**Calculated electron affinity and band gap of films that contain tin**

We report the electron affinity and band gap of 11 films that contain tin. The values were obtained from LDA calculations in CP2K 2026.2. All structures were first relaxed with PBEsol, a method other than the one used here.

| crystal | crystal structure | film | electron affinity (eV) | band gap (eV) |
|---|---|---|---|---|
| Si4GeSn(010) | Imm2 | 4.0 Å, H-capped | 3.191 | 1.577 |
| Ag3SnP7(010) | P2_1/m | 16.5 Å | 5.066 | 0.238 |
| Si3Ge2Sn(11-20) | P3m1 | 6.0 Å, H-capped | 3.128 | 1.506 |
| Si3SnF(100) | – | 13 Å, H-capped, F at the surface | 6.354 | 0.748 |
| Mg2SiSnN4(100) | I-4 | 11.8 Å | 5.435 | 0.201 |
| SiGeSn2(11-20) | R3m | 6.4 Å, H-capped | 3.439 | 1.181 |
| Sc2SnO5(001) | Cmcm | 10.4 Å | 2.470 | 3.205 |
| Sn2TeSe(11-20) | R-3m | 4.3 Å | 4.030 | 1.009 |
| NaSnN(11-20) | P6_3mc | 8.3 Å | 3.015 | 0.591 |
| SnTe2(001) | Pa-3 | 7.5 Å | 4.045 | 0.547 |
| Si2GeSn(11-20) | P3m1 | 4.1 Å, H-capped | 2.925 | 2.529 |

The largest electron affinity in the table belongs to Si3SnF(100), at 6.354 eV, and the smallest electron affinity to Sc2SnO5(001), at 2.470 eV. In most cases, the crystals with the larger band gap have the smaller electron affinity. A departure from this pattern appears for SiGeSn2(11-20) and NaSnN(11-20). The band gap is larger for SiGeSn2(11-20) (1.181 eV) than for NaSnN(11-20) (0.591 eV), yet the electron affinity is larger for SiGeSn2(11-20) (3.439 eV) than for NaSnN(11-20) (3.015 eV). Separating the 4 crystals that contain germanium from the rest gives mean electron affinity values of 3.171 eV and 4.345 eV, respectively.